Below are 7 point defects in crystals that contain titanium with their maximum gap near the Fermi level and change in volume per atom, each calculated with PBEsol using VASP 6.6.1.

```
crystal     crystal structure                                                             defect  max. gap near the Fermi level (eV)  change in volume (%)
TiGeO4                   Cmmm                                                            6.25% N                               0.801                  1.05
BaSrZrTiO6              F-43m                                                            8.33% N                               1.275                  0.66
TiO2                 P4_2/mnm                                         Pd-doped, cell of 24 atoms                               0.628                  0.38
TiCoSb                    R3m  Te-doped, −2% biaxial strain in the (111) plane, cell of 24 atoms                               1.010                  0.07
ZrTi3O8                    Pm                                          V-doped, cell of 24 atoms                               2.667                 −0.95
La2Ti2SiO9               C2/m                                         Sc-doped, cell of 28 atoms                               2.674                 −1.16
BaTiO3                   Amm2                                                            5.56% H                               1.898                 −1.21
```

A larger change in volume per atom generally goes along with a smaller maximum gap near the Fermi level in this table, although the trend is not strict. Compared with Pd-doped TiO2, TiGeO4 with 6.25% N has a larger change in volume per atom (1.05 % against 0.38 %) and still a maximum gap near the Fermi level that is larger (0.801 eV against 0.628 eV).